## Values of estimated Vickers hardness, bulk modulus and mean nearest-neighbour distance for a set of crystals of two elements

Each row of the table is one of 10 crystals of two elements. The estimated Vickers hardness, bulk modulus and mean nearest-neighbour distance are given for each. The calculations used PET-OMAD-S+D3(BJ) and were run in UPET 0.3.1.

| crystal | estimated Vickers hardness (GPa) | bulk modulus (GPa) | mean nearest-neighbour distance (Å) |
|---|---|---|---|
| InAs (wurtzite) | 4 | 58.51 | 2.61 |
| AlAs (wurtzite) | 5 | 70.27 | 2.43 |
| GaSb (zinc blende) | 4 | 53.15 | 2.61 |
| InP (wurtzite) | 5 | 69.68 | 2.52 |
| Sn3N4 (I-43d) | 4 | 77.78 | 2.05 |
| GaP (zinc blende) | 7 | 84.17 | 2.33 |
| InN (zinc blende) | 8 | 137.59 | 2.15 |
| InP (zinc blende) | 5 | 71.05 | 2.52 |
| AlP (zinc blende) | 6 | 87.65 | 2.35 |
| BP (zinc blende) | 21 | 165.82 | 1.94 |

In this set, BP has the highest bulk modulus: 165.82 GPa. GaSb lies at the other end, with 53.15 GPa. Now compare mean nearest-neighbour distance and bulk modulus. Crystals with a larger mean nearest-neighbour distance mostly have a lower bulk modulus. This is a tendency, not a strict rule. The trend does not hold for every pair. Compare AlP with Sn3N4. The mean nearest-neighbour distance of AlP is 2.35 Å, that of Sn3N4 is 2.05 Å. But the bulk modulus of AlP is higher, at 87.65 GPa against 77.78 GPa. Here is a simple series: BP 165.82 GPa, AlP 87.65 GPa, GaP 84.17 GPa, InP (zinc blende) 71.05 GPa. Going down the group, the bulk modulus decreases every time.